# Calculated work function and mean nearest-neighbour distance for films that contain oxygen

We calculated work function and mean nearest-neighbour distance for 9 films that contain oxygen. The method was PBE, and the program was Quantum ESPRESSO.

```
crystal           crystal structure    film  work function (eV)  mean nearest-neighbour distance (Å)
TiNbO4(100)                    Cmmm  13.4 Å               4.737                                1.920
WO2(001)                     rutile   4.1 Å               3.209                                1.962
TaWO4(010)                     Cmmm  14.2 Å               4.936                                1.985
Zr2HfTiO8(010)                 Cmmm   3.4 Å               5.610                                2.001
ZrSnO4(001)                I4_1/amd   5.2 Å               6.150                                2.041
Sr2TiNbO6(100)                 I4/m  11.3 Å               2.997                                2.062
Ca3Cu2Cl2O4(101)             I4/mmm  11.5 Å               5.121                                2.217
CdO(110)                  rock salt   8.5 Å               4.804                                2.316
Sr4Sb2O(100)                 I4/mmm  12.5 Å               2.973                                2.852
```

In these data, the mean nearest-neighbour distance does not follow the work function in any clear way. Of all entries, ZrSnO4(001) has the largest work function (6.150 eV). Sr4Sb2O(100) has the smallest (2.973 eV). The work function hardly separates Sr2TiNbO6(100) (2.997 eV) from Sr4Sb2O(100) (2.973 eV). The mean nearest-neighbour distance does, at 2.062 Å and 2.852 Å.